Density and formation energy across crystals that contain tungsten

Below are PET-OMAD-S values of density and formation energy for 14 crystals that contain tungsten, obtained with UPET. The mean atomic mass requires no calculation beyond the formula.

<table>
<tr><th>crystal</th><th>structure</th><th>density (g/cm³)</th><th>formation energy (eV/atom)</th><th>mean atomic mass (u)</th></tr>
<tr><td>PtW3</td><td>Pm-3n</td><td>20.0</td><td>0.0036</td><td>186.65</td></tr>
<tr><td>W5Mo</td><td>C2/m</td><td>18.0</td><td>-0.0023</td><td>169.19</td></tr>
<tr><td>AgW2</td><td>Fmmm</td><td>16.5</td><td>0.3839</td><td>158.52</td></tr>
<tr><td>NbW</td><td>P3m1</td><td>13.4</td><td>0.3804</td><td>138.37</td></tr>
<tr><td>WMo5</td><td>P2/m</td><td>11.9</td><td>-0.0015</td><td>110.60</td></tr>
<tr><td>ZrWSi</td><td>Ima2</td><td>10.3</td><td>-0.4794</td><td>101.05</td></tr>
<tr><td>NbWC</td><td>Pmn2_1</td><td>12.4</td><td>-0.3530</td><td>96.25</td></tr>
<tr><td>WSi2</td><td>P6_222</td><td>10.0</td><td>-0.3866</td><td>80.00</td></tr>
<tr><td>TaWMo2Si4Ge4</td><td>Imm2</td><td>9.3</td><td>-0.3355</td><td>79.96</td></tr>
<tr><td>TaWSi4</td><td>Cmme</td><td>9.5</td><td>-0.4654</td><td>79.52</td></tr>
<tr><td>HfTi2W3N6</td><td>P3m1</td><td>12.5</td><td>-1.0125</td><td>75.82</td></tr>
<tr><td>TaNb2WC4</td><td>R3m</td><td>11.5</td><td>-0.4420</td><td>74.83</td></tr>
<tr><td>Al7Rh3WMo</td><td>P312</td><td>7.4</td><td>-0.3746</td><td>64.78</td></tr>
<tr><td>HfTiWSi6</td><td>P2</td><td>7.5</td><td>-0.5462</td><td>64.30</td></tr>
</table>

AgW2 has the highest formation energy (0.3839 eV/atom), HfTi2W3N6 the lowest (-1.0125 eV/atom). Formation energy and mean atomic mass tend to increase together across the table. Al7Rh3WMo and ZrWSi run against this trend. The formation energy of Al7Rh3WMo is higher (-0.3746 eV/atom against -0.4794 eV/atom), but its mean atomic mass is lower (64.78 u against 101.05 u).